Here 16 crystals of three elements appear with their longitudinal speed of sound and Debye temperature, each computed with PBEsol using VASP.

| crystal | structure | longitudinal speed of sound (km/s) | elastic Debye temperature (K) |
|---|---|---|---|
| ScAsO4 | I-4 | 3.022 | 215 |
| ZnHg2Se3 | P3m1 | 3.251 | 171 |
| Na2IF | P4/mmm | 3.403 | 215 |
| BaAuAs | P6_3/mmc | 3.495 | 220 |
| Lu2CdS4 | spinel | 4.217 | 237 |
| YCu2Sn | Heusler | 4.364 | 285 |
| MgPt2W | P4/mmm | 4.585 | 345 |
| HfNiGe | half-Heusler | 5.140 | 383 |
| ZrZn2Ga | P4/mmm | 5.326 | 410 |
| HfNiSi | half-Heusler | 5.596 | 421 |
| NaZnF3 | cubic perovskite | 5.740 | 412 |
| Ti3Rh2Mo | P4/mmm | 5.768 | 363 |
| GaBAs2 | R3m | 5.782 | 437 |
| LaNi2P2 | I4/mmm | 5.973 | 466 |
| VSiGe | I4mm | 7.298 | 623 |
| Y2Sc3N5 | Immm | 8.635 | 748 |

Of all entries, Y2Sc3N5 reaches the highest longitudinal speed of sound (8.635 km/s), while ScAsO4 stays at the lowest (3.022 km/s). The table shows a tendency for the Debye temperature to increase with the longitudinal speed of sound. Compare Ti3Rh2Mo with ZrZn2Ga: Ti3Rh2Mo has the higher longitudinal speed of sound (5.768 km/s versus 5.326 km/s) but the lower Debye temperature (363 K versus 410 K).